The table below lists the densities of states near the Fermi level of 8 crystals of three elements, calculated with r2SCAN+SOC in the unnamed code. Prior to these calculations, all structures were relaxed with rVV10. Unlike the other columns, the mean atomic mass is not a result of the calculations but is obtained from the formula of each crystal.

| crystal | structure | DOS within 0.2 eV of the Fermi level (states/eV per atom) | mean atomic mass (u) |
|---|---|---|---|
| SiGe3C2 | P3m1 | 0.265 | 45.0 |
| GePb2C2 | R3m | 0.323 | 102.2 |
| Ga2Ge2Te5 | P-3m1 | 0.380 | 102.5 |
| TiMoTe4 | P-6m2 | 0.238 | 109.0 |
| CdAgSb3 | I4mm | 0.394 | 117.1 |
| Hg2SeS | P4/mmm | 0.453 | 128.1 |
| Hg2SeS | R-3m | 0.462 | 128.1 |
| Hg2SeS | Amm2 | 0.349 | 128.1 |

The density of states near the Fermi level ranges from 0.238 states/eV per atom for TiMoTe4 to 0.462 states/eV per atom for Hg2SeS (R-3m). A positive relation between density of states near the Fermi level and mean atomic mass is apparent. Crystals whose density of states near the Fermi level is higher generally have a higher mean atomic mass, though not in every case. GePb2C2 and TiMoTe4 go against this tendency. GePb2C2 has the higher density of states near the Fermi level of the two (0.323 states/eV per atom against 0.238 states/eV per atom). Yet its mean atomic mass is lower: 102.2 u against 109.0 u.